The effective hole mass and band gap of crystals of three elements

The following table lists 18 crystals of three elements together with their effective hole mass and band gap, values that were obtained from r2SCAN+rVV10 calculations carried out in VASP. The calculations start from crystal structures that had already been relaxed with PBE+D3(BJ).

| crystal | structure | hole mass (mₑ) | band gap (eV) |
|---|---|---|---|
| As4Te3S3 | R3m | 0.185 | 0.350 |
| Hf3TeSe5 | R3 | 0.249 | 0.369 |
| SiGe2P3 | Cm | 0.263 | 0.403 |
| Ga2TeSe | P-6m2 | 0.160 | 0.514 |
| CdSn5O6 | Cm | 0.967 | 0.535 |
| GaBP2 | R3m | 0.262 | 0.542 |
| Hf2Se3S | P3m1 | 0.271 | 0.604 |
| Hf2Se3S | Cm | 0.337 | 0.677 |
| Mo2Se3S | P3m1 | 0.832 | 0.758 |
| Sn2Se3S | P2/m | 0.657 | 0.786 |
| PtSnS4 | P-3m1 | 1.349 | 0.790 |
| SnPbI6 | R3 | 0.922 | 0.806 |
| Mo2Se3S | Cm | 0.799 | 0.813 |
| Mo2SeS3 | Pmm2 | 0.731 | 0.828 |
| ZrHfS4 | P2/m | 0.651 | 1.018 |
| Zn2SO4 | P2/c | 0.694 | 2.896 |
| AlGaCl6 | C2 | 1.677 | 4.227 |
| Mg4H2O5 | P-3m1 | 1.114 | 5.162 |

Within this set, AlGaCl6 has the largest effective hole mass, at 1.677 mₑ, whereas Ga2TeSe has the smallest effective hole mass, at 0.160 mₑ. There is a general tendency for the band gap to increase along with the effective hole mass: a larger effective hole mass usually goes together with a larger band gap. An exception can be seen in CdSn5O6 compared with ZrHfS4, since CdSn5O6 has a larger effective hole mass (0.967 mₑ as opposed to 0.651 mₑ) but a smaller band gap (0.535 eV as opposed to 1.018 eV).